Using SevenNet-0 in SevenNet, we calculated the shear modulus and volume per atom of 17 crystals that contain bismuth, and the results are collected in the table below.

| crystal | structure | shear modulus (GPa) | volume per atom (Å³) |
|---|---|---|---|
| BiSbO4 | P2_1/c | 31.6 | 15.29 |
| Ba2Sr2BiSb | Imm2 | 8.0 | 42.42 |
| KHf2BiO6 | Amm2 | 61.9 | 14.44 |
| Al3Ga2BiAs4 | R3m | 23.6 | 25.19 |
| LuAl2BiO6 | P4/mmm | 108.5 | 10.41 |
| In2Ni3Bi2 | C2/m | 19.7 | 19.59 |
| ScBiSb2Te4Se2 | Pm | 5.7 | 32.39 |
| Sr2NbBiO6 | Amm2 | 10.5 | 24.34 |
| In4Bi3As | P-43m | 9.8 | 37.63 |
| Bi2SeO6 | Ccce | 29.0 | 14.41 |
| GaBi3O6 | R3 | 17.9 | 14.94 |
| GaBiO3 | R32 | 43.3 | 13.25 |
| LaSc2BiO6 | P-3m1 | 51.9 | 15.14 |
| BaYbMg4Bi4 | C2/m | 11.0 | 33.00 |
| Sc2TiBiO6 | R3 | 46.3 | 12.76 |
| VAlBi | P3_112 | 9.5 | 19.28 |
| Mg3Bi2 | Pn-3m | 5.5 | 32.34 |

As a loose trend, the shear modulus is lower in those crystals whose volume per atom is larger. One pair that breaks the pattern is Al3Ga2BiAs4 and VAlBi. Although Al3Ga2BiAs4 has a larger volume per atom (25.19 Å³, compared with 19.28 Å³ for VAlBi), its shear modulus is higher (23.6 GPa, compared with 9.5 GPa).

Ba2Sr2BiSb has the largest volume per atom in the table, 42.42 Å³, and LuAl2BiO6 the smallest volume per atom, 10.41 Å³. The 9 crystals that contain oxygen have a mean volume per atom of 15.00 Å³, against 30.23 Å³ for the rest.